### Distance to the site's neighbours, change in volume per atom and density of states near the Fermi level across a set of point defects in crystals that contain germanium

The table covers 10 point defects in crystals that contain germanium. For each one it lists the distance to the site's neighbours, change in volume per atom and density of states near the Fermi level, as calculated in VASP 6.6.1 with PBEsol.

```
crystal      crystal structure                      defect  mean distance to neighbours (Å)  change in volume (%)  DOS within 0.4 eV of the Fermi level (states/eV per atom)
GeSb2Te4                  R-3m  Au-doped, cell of 28 atoms                            2.856                  -1.0                                                        0.5
HfTiSiGe                  Pmmm                      25% Ga                            2.824                  -0.3                                                        0.6
Pt2SiGe                 Pmn2_1                    12.5% Ga                            2.674                  -0.3                                                        0.2
SiGe2Sn                    R3m  In-doped, cell of 28 atoms                            2.575                  -0.4                                                        0.1
Hf4Co7Ge6                Im-3m  Al-doped, cell of 34 atoms                            2.567                   2.2                                                        0.6
Hf4Ni7Ge6                Im-3m                    14.3% Pd                            2.529                   2.2                                                        0.7
Si3Ge2SnC2                 R3m                     12.5% P                            2.447                   3.8                                                        0.1
Si2GeC                     R3m                    12.5% Sb                            2.384                  10.4                                                        0.2
Si3Ge2Sn2C3               P3m1                    16.7% Al                            2.352                   0.1                                                        0.1
Cu2GeO4               I4_1/amd  In-doped, cell of 28 atoms                            2.071                   2.5                                                        0.5
```

- Compare change in volume per atom and distance to the site's neighbours and you find that the larger the change in volume per atom, the smaller the distance to the site's neighbours, in most but not all cases.
- Si3Ge2SnC2 with 12.5% P and Si3Ge2Sn2C3 with 16.7% Al run against this: Si3Ge2SnC2 with 12.5% P has the larger change in volume per atom (3.8 % against 0.1 %), yet its distance to the site's neighbours is larger (2.447 Å against 2.352 Å).
- Of all the crystals listed, Au-doped GeSb2Te4 has the largest distance to the site's neighbours (2.856 Å) and In-doped Cu2GeO4 the smallest (2.071 Å).